# Calculated phonon-limited resistivity at 300 K, mean nearest-neighbour distance, electron mean free path at 300 K and electron–phonon coupling constant of crystals that contain copper

Below are 7 crystals that contain copper. The phonon-limited resistivity at 300 K, mean nearest-neighbour distance, electron mean free path at 300 K and electron–phonon coupling constant in the table come from r2SCAN calculations run in the unnamed plane-wave code.

| crystal | structure | resistivity from phonons at 300 K (μΩ cm) | mean nearest-neighbour distance (Å) | electron mean free path at 300 K (nm) | electron–phonon coupling λ |
|---|---|---|---|---|---|
| Cu2Pd | I4/mmm | 2.1 | 2.497 | 51 | 0.10 |
| Cu3Ge | P6_3/mmc | 7.6 | 2.569 | 13 | 0.30 |
| Al2Cu | antifluorite | 4.0 | 2.483 | 24 | 0.27 |
| CuPt3 | Cu3Au type | 8.5 | 2.732 | 11 | 0.34 |
| Al5Cu | Pmmm | 4.5 | 2.714 | 16 | 0.43 |
| CuAgSn | R-3m | 10.4 | 2.603 | 13 | 0.37 |
| AlCu7 | Fm-3m | 3.5 | 2.554 | 25 | 0.18 |

Al2Cu sits at the low end with a mean nearest-neighbour distance of 2.483 Å, and CuPt3 at the high end with 2.732 Å. There is a tendency for the electron–phonon coupling constant to be larger where the mean nearest-neighbour distance is larger. An exception to this is Cu2Pd compared with Al2Cu. Its mean nearest-neighbour distance is larger (2.497 Å against 2.483 Å), and still its electron–phonon coupling constant (0.10) is smaller than that of Al2Cu (0.27).